The values of substitution energy and distance to the site's neighbours below were calculated, not measured. They cover 11 point defects in crystals that contain phosphorus and were obtained with MACE-MPA-0 in MACE.

| crystal | crystal structure | defect | substitution energy (eV) | mean distance to neighbours (Å) |
|---|---|---|---|---|
| Ge4P2BrCl | – | Te-doped, sheet, cell of 32 atoms | 0.97 | 2.6749 |
| Al2InAsP2 | P3m1 | Se-doped, cell of 54 atoms | -0.32 | 2.6322 |
| Al2InP3 | P3m1 | Sn-doped, cell of 24 atoms | 1.41 | 2.5679 |
| In4As2PN | Cm | O-doped, cell of 32 atoms | -2.95 | 2.5653 |
| AlGaIn4P6 | Cm | Mg-doped, cell of 48 atoms | -0.61 | 2.5311 |
| Mg2PCl | R3m | S-doped, cell of 28 atoms | -0.52 | 2.4718 |
| BeGeP2 | I-42d | Li-doped, cell of 32 atoms | 0.58 | 2.3245 |
| GaP | wurtzite | B-doped, cell of 36 atoms | 1.53 | 2.0964 |
| Al4As3P | Pmm2 | C-doped, −2.4% biaxial strain in the (001) plane, cell of 32 atoms | 1.95 | 1.9954 |
| Al4P3N | P-43m | C-doped, cell of 32 atoms | 1.42 | 1.9940 |
| B2PN | Cm | O-doped, cell of 24 atoms | -1.14 | 1.9540 |

Between the substitution energy and the distance to the site's neighbours, this table shows no clear connection. The substitution energy ranges from -2.95 eV for O-doped In4As2PN to 1.95 eV for C-doped Al4As3P. For the 3 crystals that contain nitrogen, the mean substitution energy is -0.89 eV. For the rest it is 0.62 eV. All defects are treated as neutral. The energies refer to exchange of atoms with the pure elements.